# Films that contain aluminium: minimum direct gap, electron affinity and ionisation energy

The table below has 12 films that contain aluminium in it. The columns are minimum direct gap, electron affinity and ionisation energy. None of it is measured. It all comes from PBE runs in CP2K. Before these runs, the structures had already been relaxed, using PBEsol.

| crystal | crystal structure | film | minimum direct gap (eV) | electron affinity (eV) | ionisation energy (eV) |
|---|---|---|---|---|---|
| Al2B3N5(100) | C2 | 12.5 Å | 3.65 | 2.133 | 5.695 |
| AlBN2(11-20) | P3m1 | 8.6 Å | 2.73 | 2.398 | 5.124 |
| LiAlS2(11-20) | P3m1 | 9.4 Å | 2.54 | 3.820 | 6.107 |
| MgAlInO4(11-20) | R3m | 4.9 Å | 1.78 | 3.943 | 5.718 |
| Al3Ga2As3P2(11-20) | R3m | 7.9 Å | 1.50 | 4.265 | 5.412 |
| ScAlN2(110) | P4/mmm | 4.3 Å | 1.12 | 2.422 | 3.546 |
| AlGaCu2O4(11-20) | P-3m1 | 7.3 Å | 0.84 | 3.715 | 4.551 |
| Al2In3SbP4(010) | Cm | 6.2 Å | 0.75 | 4.772 | 5.311 |
| Al2InAs3(11-20) | P3m1 | 6.2 Å | 0.52 | 4.887 | 5.254 |
| GaAlP2(110) | I-42d | 5.8 Å | 0.48 | 5.102 | 5.571 |
| Sc3Al2N5(100) | C2/m | 17.7 Å | 0.46 | 4.646 | 4.981 |
| Al3As2P(010) | Cc | 6.0 Å | 0.18 | 5.258 | 5.439 |

- For the minimum direct gap, the two ends are Al2B3N5(100) at 3.65 eV and Al3As2P(010) at 0.18 eV.
- Put the minimum direct gap next to the electron affinity. Mostly, when one goes up, the other goes down.
- But look at LiAlS2(11-20) and ScAlN2(110). LiAlS2(11-20) has the larger minimum direct gap, 2.54 eV against 1.12 eV. Yet its electron affinity is larger: 3.820 eV against 2.422 eV.
- Now group them. Crystals that contain phosphorus: 4 of them, mean minimum direct gap 0.73 eV. All the others: mean minimum direct gap 1.71 eV.